We ran PBE calculations in VASP for 7 crystals that contain lithium. The table shows the resulting effective electron mass and mean nearest-neighbour distance.

| crystal | structure | electron mass (mₑ) | mean nearest-neighbour distance (Å) |
|---|---|---|---|
| RbLiSe | half-Heusler | 0.309 | 3.2018 |
| LiYTeSe | P3m1 | 0.550 | 2.9033 |
| NaLiCl2 | P4/mmm | 0.434 | 2.7286 |
| Na3LiCl4 | P-43m | 0.494 | 2.5279 |
| LiBeAs | P6_3/mmc | 0.262 | 2.4187 |
| SrLiLaSn3O9 | P3m1 | 0.201 | 2.1291 |
| Li2Si2O5 | Ccc2 | 0.554 | 1.6950 |

The mean nearest-neighbour distance is largest for RbLiSe (3.2018 Å) and smallest for Li2Si2O5 (1.6950 Å). Effective electron mass and mean nearest-neighbour distance seem unrelated in this set of crystals. Neither follows the other in a clear way. LiYTeSe and Li2Si2O5 have almost the same effective electron mass, 0.550 mₑ and 0.554 mₑ. Their mean nearest-neighbour distance differs clearly: 2.9033 Å for LiYTeSe, 1.6950 Å for Li2Si2O5.